**Computed mean nearest-neighbour distance and surface energy for films with (100) faces that contain carbon**

The table lists the mean nearest-neighbour distance and surface energy of 7 films with (100) faces that contain carbon, calculated with r2SCAN in the unnamed plane-wave code.

| crystal | crystal structure | film | mean nearest-neighbour distance (Å) | surface energy (J/m²) |
|---|---|---|---|---|
| Ti5WC6(100) | C2/m | 19.2 Å | 2.13 | 1.771 |
| Si2GeSnC2(100) | Imm2 | 7.8 Å | 2.01 | 1.675 |
| LuNi2B2C(100) | I4/mmm | 3.5 Å | 1.79 | 2.408 |
| HfSi4C5(100) | I-4 | 3.5 Å | 1.76 | 2.803 |
| Ti2BC(100) | P2_1/m | 4.4 Å | 2.01 | 1.800 |
| Sc3RuC4(100) | Immm | 4.9 Å | 1.84 | 2.349 |
| Si2Ge3C(100) | Imm2 | 5.5 Å | 2.06 | 1.300 |

The table shows a tendency for the surface energy to decrease as the mean nearest-neighbour distance increases. Counter to this tendency, the surface energy of Ti5WC6(100) (1.771 J/m²) is higher than that of Si2GeSnC2(100) (1.675 J/m²), even though the mean nearest-neighbour distance of Ti5WC6(100) is larger (2.13 Å vs 2.01 Å). Of all entries, Ti5WC6(100) reaches the largest mean nearest-neighbour distance (2.13 Å), while HfSi4C5(100) shows the smallest (1.76 Å).